### Change in volume per atom and density of states near the Fermi level across point defects in crystals that contain boron

For 12 point defects in crystals that contain boron, the change in volume per atom and density of states near the Fermi level were calculated with LAK. The calculations were run in VASP, and the results are collected in the table below.

```
crystal    crystal structure                                                                 defect  change in volume (%)  DOS within 0.4 eV of the Fermi level (states/eV per atom)
YRu3B2                P6/mmm                                                                  25% P                 4.793                                                        0.5
OsB2                    Pmmn                                              P-doped, cell of 24 atoms                 3.885                                                        0.2
AlInB2P4                 R3m                                             Ge-doped, cell of 32 atoms                 3.738                                                        0.1
MoB2                  P6/mmm                                              O-doped, cell of 24 atoms                 2.090                                                        0.4
Al2B3Sb5                Imm2                                                                 20% Te                 1.344                                                        0.2
ReB2                P6_3/mmc                                                                 25% Mo                 1.162                                                        0.3
B4AsPN2                   P1                                                                  25% C                 0.981                                                        0.1
TaB2                  P6/mmm  Hf-doped, +0.75% biaxial strain in the (0001) plane, cell of 24 atoms                 0.546                                                        0.3
LaAl2Ru2B             P4/mmm                                             Cu-doped, cell of 24 atoms                -0.142                                                        0.4
VB2                   P6/mmm                                              C-doped, cell of 24 atoms                -0.536                                                        0.4
ScRh3B                 Pm-3m                                                                 25% Ti                -0.874                                                        0.5
MgSi2B2                 Pnnm                                                                12.5% N                -3.645                                                        0.2
```

No clear trend connects the change in volume per atom with the density of states near the Fermi level here. The change in volume per atom ranges from -3.645 % for MgSi2B2 with 12.5% N to 4.793 % for YRu3B2 with 25% P.